A table of films that contain tungsten with surface energy and mean nearest-neighbour distance

Here are 13 films that contain tungsten. We calculated their surface energy and mean nearest-neighbour distance with PBEsol, using VASP 6.6.1.

| crystal | crystal structure | film | surface energy (J/m²) | mean nearest-neighbour distance (Å) |
|---|---|---|---|---|
| WN2(11-20) | P6_3/mmc | 8.7 Å | 3.7 | 1.586 |
| WB2(10-10) | P6_3/mmc | 10.1 Å | 3.5 | 1.901 |
| WPbO4(001) | I4_1/a | 11.9 Å | 0.3 | 1.918 |
| VWN2(100) | Imm2 | 5.6 Å | 3.0 | 2.012 |
| WB(110) | I4_1/amd | 5.5 Å | 2.9 | 2.063 |
| W2C(001) | Pbcn | 7.8 Å | 3.8 | 2.076 |
| HfWN2(11-20) | P-6m2 | 5.8 Å | 2.7 | 2.081 |
| Nb2WMo2(0001) | R-3m | 4.6 Å | 3.4 | 2.490 |
| WMo2Si6(001) | C222 | 19.7 Å | 2.2 | 2.519 |
| TiV2W(110) | Heusler | 8.7 Å | 2.6 | 2.545 |
| TiWSi2Ge2(100) | C2 | 4.2 Å | 1.6 | 2.569 |
| WMo(010) | Cmmm | 4.4 Å | 3.2 | 2.570 |
| TaW2(001) | Fmmm | 6.8 Å | 3.6 | 2.741 |

Compare the mean nearest-neighbour distance with the surface energy. There's no clear pattern in this table. Which crystal has the highest surface energy? That's W2C(001), at 3.8 J/m². The lowest belongs to WPbO4(001), at 0.3 J/m². The mean nearest-neighbour distance of TiWSi2Ge2(100) is 2.569 Å. For WMo(010) it's 2.570 Å. Almost the same. But the surface energy is 1.6 J/m² for one and 3.2 J/m² for the other.